The table below gives the change in volume per atom, distance to the site's neighbours and density of states near the Fermi level of 10 point defects in crystals that contain silicon, all calculated with PBEsol in Quantum ESPRESSO.

| crystal | crystal structure | defect | change in volume (%) | mean distance to neighbours (Å) | DOS within 0.4 eV of the Fermi level (states/eV per atom) |
|---|---|---|---|---|---|
| ZrCo2Si2 | I4/mmm | 25% Fe | 0.5 | 2.21 | 0.599 |
| NiSi2 | Immm | In-doped, +2% biaxial strain in the (110) plane, cell of 24 atoms | 1.6 | 2.47 | 0.280 |
| WSiGe | P4/nmm | Ni-doped, cell of 24 atoms | -0.1 | 2.60 | 0.353 |
| NbSi2 | P6_222 | 11.1% V | -1.4 | 2.64 | 0.342 |
| PdRuSi4 | R-3m | 6.25% As | 1.1 | 2.72 | 0.328 |
| TiSi | Pnma | 25% Sb | 9.1 | 2.74 | 0.525 |
| Ti4Si3Ge | Fmmm | 16.7% Al | 1.0 | 2.76 | 0.612 |
| HfSi2 | Cmcm | 25% Zr | 0.6 | 2.78 | 0.248 |
| PtSi | Pnma | 25% Sb | 9.8 | 2.81 | 0.308 |
| ZrTiSi2Ge2 | C2 | 25% Al | 1.8 | 2.81 | 0.438 |

No crystal in the table exceeds the density of states near the Fermi level of Ti4Si3Ge with 16.7% Al, which is 0.612 states/eV per atom, and none falls below that of HfSi2 with 25% Zr, which is 0.248 states/eV per atom. Sorting the crystals by distance to the site's neighbours leaves the density of states near the Fermi level without any clear pattern. Crystals that contain titanium, 3 in number, show a mean density of states near the Fermi level of 0.525 states/eV per atom, compared with 0.351 states/eV per atom for the rest.